# A survey of mean nearest-neighbour distance and density in crystals that contain tin

For 10 crystals that contain tin we collect here the mean nearest-neighbour distance and density, obtained from calculations with PBEsol in VASP 6.6.1. Unlike the other columns, the mean atomic mass is not calculated but read off from the formula.

```
crystal             mean nearest-neighbour distance (Å)  density (g/cm³)  mean atomic mass (u)
AuSn2Sb2 (C2/c)                                  2.8442            8.974                135.58
Sn4Pb6Te6SeS3 (C2)                               3.0072            7.422                132.94
HfCuSn (P-62m)                                   2.6861           11.059                120.25
KLaSn2Te6 (P4/mmm)                               3.1079            5.408                118.10
LaInRh2Sn (I4mm)                                 2.7494            8.882                115.65
Si9Sn5 (Imm2)                                    2.4819            4.085                 60.45
BaSr3Sn2O8 (Cm)                                  2.1693            5.974                 54.69
Si5Sn2 (R3m)                                     2.4293            3.793                 53.98
Si8Sn3C (Cm)                                     2.2235            3.903                 49.40
TiSnO4 (P-42_1m)                                 1.9671            5.649                 38.43
```

In this set, no crystal exceeds KLaSn2Te6 in mean nearest-neighbour distance (3.1079 Å), and none falls below TiSnO4 (1.9671 Å). The mean atomic mass and the mean nearest-neighbour distance broadly go together: where the mean atomic mass is higher, the mean nearest-neighbour distance is usually larger as well. One exception is AuSn2Sb2: its mean atomic mass of 135.58 u is higher than that of KLaSn2Te6 (118.10 u), but its mean nearest-neighbour distance, 2.8442 Å, is smaller than the 3.1079 Å of KLaSn2Te6.